For 8 films that contain indium, the table lists the band gap and ionisation energy as computed with PBE+D3(BJ). I ran all calculations in VASP. Before these calculations, I relaxed the crystal structures with a different method, r2SCAN.

```
crystal	crystal structure	film	band gap (eV)	ionisation energy (eV)
AlGa2InSb4(11-20)	R3m	11.0 Å	0.589	4.59
AlGaIn4As6(010)	Cm	18.9 Å	0.515	4.80
In5Sb2P3(11-20)	R3m	8.7 Å	0.998	4.89
GaInAs2(11-20)	R3m	8.3 Å	1.029	4.94
AlInSbP(11-20)	R3m	10.8 Å	0.847	4.99
AlGaInAs3(11-20)	P3m1	8.2 Å	1.166	5.08
InN(11-20)	wurtzite	3.6 Å	1.053	5.40
In2O3(0001)	R-3c	7.3 Å	1.587	6.43
```

As a rule, though not without exceptions, the crystals with a higher ionisation energy are also those whose band gap is larger. Compare AlGaIn4As6(010) and AlGa2InSb4(11-20). The ionisation energy of AlGaIn4As6(010) is higher (4.80 eV against 4.59 eV), but its band gap is smaller (0.515 eV against 0.589 eV), contrary to the tendency.